# Crystals of space group R3 that contain oxygen: shear modulus and density

For 9 crystals of space group R3 that contain oxygen, the shear modulus and density were calculated with PET-OMat-S. The calculations were done in UPET 0.3.1. The table shows the results. The mean atomic mass follows from the formula alone. No calculation was needed for it.

```
crystal    shear modulus (GPa)  mean atomic mass (u)  density (g/cm³)
Hf2FeAgO6                 55.6                  61.7             8.27
Li2IrOsO6                 76.6                  49.2             8.14
ScGaBi2O6                 43.5                  62.9             7.85
ScBBi2O6                  29.9                  57.0             6.55
MnCoRu2O6                 57.2                  41.2             6.31
Co3TeO6                   55.5                  40.0             5.99
Sc2TiBiO6                 45.2                  44.3             5.78
CrCuGe2O6                 80.2                  35.7             5.76
AlFe3O6                   94.8                  29.1             4.78
```

- The table spans values of the shear modulus from 29.9 GPa to 94.8 GPa. The top value is found for AlFe3O6. The bottom value is found for ScBBi2O6.
- The columns for mean atomic mass and shear modulus show a trend. The shear modulus mostly decreases as the mean atomic mass increases.
- One exception can be seen when Li2IrOsO6 is compared with Co3TeO6. Li2IrOsO6 has the higher mean atomic mass, 49.2 u against 40.0 u. But its shear modulus is higher, 76.6 GPa against 55.5 GPa.
- I split the table into two groups. The 3 crystals that contain bismuth have a mean shear modulus of 39.5 GPa. For the rest, the mean is 70.0 GPa.